**Computed lattice parameter b, density and minimum optical phonon frequency of crystals of space group Immm**

We calculated the lattice parameter b, density and minimum optical phonon frequency of 8 crystals of space group Immm with MACE-MPA-0+D3(BJ) in MACE, and the table collects the results.

| crystal | b (Å) | density (g/cm³) | min. optical phonon at Γ (cm⁻¹) |
|---|---|---|---|
| YGa4N5 | 4.51 | 6.842 | -257.7 |
| YAl4N5 | 4.38 | 4.571 | -236.6 |
| SrCa2O3 | 4.63 | 3.786 | -164.2 |
| SrCd2O3 | 4.56 | 6.652 | -119.7 |
| Mg2SnTe3 | 6.02 | 5.580 | 54.2 |
| Mg2SnSe3 | 5.67 | 4.965 | 71.7 |
| YIn4N5 | 4.75 | 7.828 | 91.2 |
| Si3SnO8 | 6.10 | 5.058 | 131.8 |

A higher minimum optical phonon frequency tends to go with a larger lattice parameter b in this table. The tendency does not hold for YIn4N5 and Mg2SnTe3. Although YIn4N5 has the higher minimum optical phonon frequency, 91.2 cm⁻¹ compared with 54.2 cm⁻¹, its lattice parameter b of 4.75 Å is smaller than the 6.02 Å of Mg2SnTe3. Of the crystals listed, 3 contain tin. Their mean minimum optical phonon frequency is 85.9 cm⁻¹, compared with -137.4 cm⁻¹ for the others. Replacing one element by the next one down its group does not shift the minimum optical phonon frequency the same way each time: YAl4N5 -236.6 cm⁻¹, YGa4N5 -257.7 cm⁻¹, YIn4N5 91.2 cm⁻¹. Of all entries, Si3SnO8 has the highest minimum optical phonon frequency (131.8 cm⁻¹) and YGa4N5 has the lowest (-257.7 cm⁻¹).

In the table of phonon frequencies, a negative value stands for an imaginary frequency. An imaginary frequency means that the structure is not stable in this form.